Crystals of four elements and their calculated band gap, bulk modulus and Young's modulus

Calculations with HSE06 in VASP give the band gap, bulk modulus and Young's modulus listed below for 11 crystals of four elements.

```
crystal                band gap (eV)  bulk modulus (GPa)  Young's modulus (GPa)
Nb4Co4Si3Ge (P-43m)             1.64                 216                 308.94
Cd4TeSeS2 (I-4)                 1.67                  52                  45.70
NbAlPb2O6 (Fm-3m)               3.67                 190                 251.82
Cd2Si2SbAs3 (C2)                1.17                  64                  84.44
Cd2Si2Sb3As (C2)                0.95                  56                  73.59
Al2CuAgTe4 (I-4)                2.12                  46                  55.98
Al2CuAgO4 (P-6m2)               2.45                 177                 184.05
MgGeAsP (I2_12_12_1)            2.02                  67                  84.30
Cd2SiGeP4 (I-4)                 2.13                  79                 106.56
ScCdPS (R3m)                    2.83                  63                  41.25
CdSiSbAs (I2_12_12_1)           0.89                  59                  77.70
```

The highest Young's modulus in the table belongs to Nb4Co4Si3Ge, at 308.94 GPa, and the lowest to ScCdPS, at 41.25 GPa. Crystals with a higher Young's modulus tend to have a higher bulk modulus as well. The tendency does not hold for every pair. For Cd2Si2Sb3As, the Young's modulus is higher than for ScCdPS (73.59 GPa and 41.25 GPa), but the bulk modulus is lower (56 GPa and 63 GPa). For the 6 crystals that contain cadmium, the Young's modulus averages 71.54 GPa. The other crystals average 177.02 GPa.